For 8 crystals that contain nitrogen, I calculated the densities of states near the Fermi level with revPBE in FLEUR, and the results are in the table below. All structures had been relaxed beforehand with LDA. The mean atomic mass in the table is not a calculated result. It follows directly from the formula.

\begin{tabular}{lrr}
\hline
crystal & mean atomic mass (u) & DOS within 0.2 eV of the Fermi level (states/eV per atom) \\
\hline
Mn4N (P-43m) & 46.8 & 1.242 \\
Fe4N (P-43m) & 47.5 & 1.181 \\
TiRu2MoN2 (P4mm) & 62.3 & 0.771 \\
TiRu2WN2 (P4mm) & 77.0 & 0.701 \\
ZrVSiN (R3m) & 46.1 & 0.625 \\
ZrWSiN (R3m) & 79.3 & 0.610 \\
HfTaNb2N4 (P2/m) & 75.2 & 0.375 \\
Nb2W3C2N3 (Pm) & 80.3 & 0.179 \\
\hline
\end{tabular}

On the whole, the mean atomic mass falls as the density of states near the Fermi level rises in this table. Compare Fe4N with ZrVSiN. The density of states near the Fermi level of Fe4N is higher (1.181 states/eV per atom against 0.625 states/eV per atom), and still its mean atomic mass of 47.5 u is higher than that of ZrVSiN, which is 46.1 u. Looking at density of states near the Fermi level, Mn4N comes out highest at 1.242 states/eV per atom and Nb2W3C2N3 lowest at 0.179 states/eV per atom.